**Densities across crystals that contain scandium**

I calculated the densities for 9 crystals that contain scandium with PBE, using the unnamed plane-wave code, and put the results in the table below. The mean atomic mass column comes straight from the formula, not from the calculations.

| crystal | structure | density (g/cm³) | mean atomic mass (u) |
|---|---|---|---|
| ScW | P6/mmm | 9.89 | 114 |
| ScSb2N3 | P4/mmm | 5.53 | 55 |
| ScGa3As2 | P6/mmm | 5.51 | 67 |
| Sc5SbSe2 | I4/mcm | 5.02 | 63 |
| ScGa5S | P222 | 4.78 | 61 |
| ScSbTe3 | P6/mmm | 4.58 | 110 |
| Ba3Sc | Cu3Au type | 3.86 | 114 |
| Sc4BP3 | I4/mmm | 3.29 | 35 |
| CsSc | Pmma | 2.60 | 89 |

At the top end for density is ScW with 9.89 g/cm³. At the bottom is CsSc with 2.60 g/cm³. I don't see any clear relation between the density and the mean atomic mass in this table.

Volumes from PBE are typically slightly too large, so the densities are slightly underestimated.